For 14 point defects in crystals that contain cobalt, the density of states near the Fermi level and distance to the site's neighbours were calculated with r2SCAN in VASP. The values are given below.

```
crystal      crystal structure                                             defect  DOS within 0.4 eV of the Fermi level (states/eV per atom)  mean distance to neighbours (Å)
Co3S4                    Fd-3m                                            6.25% P                                                       0.66                             2.21
MnCo2Si                Heusler                         Ga-doped, cell of 32 atoms                                                       0.34                             2.47
Ti3Co3SiGe2                P-6                         Ga-doped, cell of 27 atoms                                                       0.67                             2.49
Co3NiSi8                 Pm-3m                         Ag-doped, cell of 48 atoms                                                       0.26                             2.50
FeCo3Ni3Pt                P4mm  16.7% Cu, −1.5% biaxial strain in the (001) plane                                                       0.79                             2.51
Co                         fcc                         Zn-doped, cell of 27 atoms                                                       0.74                             2.52
CoSi2                 fluorite                                             25% Cd                                                       0.57                             2.52
MnCo                 CsCl type                         Cu-doped, cell of 32 atoms                                                       0.73                             2.52
AlCo2Si2                 P-3m1                         Pt-doped, cell of 30 atoms                                                       0.27                             2.56
Al3CoCuIr                 P4mm                         Cd-doped, cell of 24 atoms                                                       0.24                             2.72
Al3CoNiRu                 P3m1                         Pb-doped, cell of 36 atoms                                                       0.47                             2.76
ScCo3B2                 P6/mmm                         Mg-doped, cell of 36 atoms                                                       0.56                             2.85
Y2CoRu3                   R-3m                                           12.5% Hf                                                       0.86                             3.06
La2In8Co                P4/mmm                                           6.25% Pb                                                       0.47                             3.37
```

No tendency linking the distance to the site's neighbours to the density of states near the Fermi level can be made out from these values. Mean density of states near the Fermi level: 0.33 states/eV per atom for the 3 crystals that contain aluminium, 0.60 states/eV per atom for all others. Density of states near the Fermi level: maximum for Y2CoRu3 with 12.5% Hf (0.86 states/eV per atom), minimum for Cd-doped Al3CoCuIr (0.24 states/eV per atom).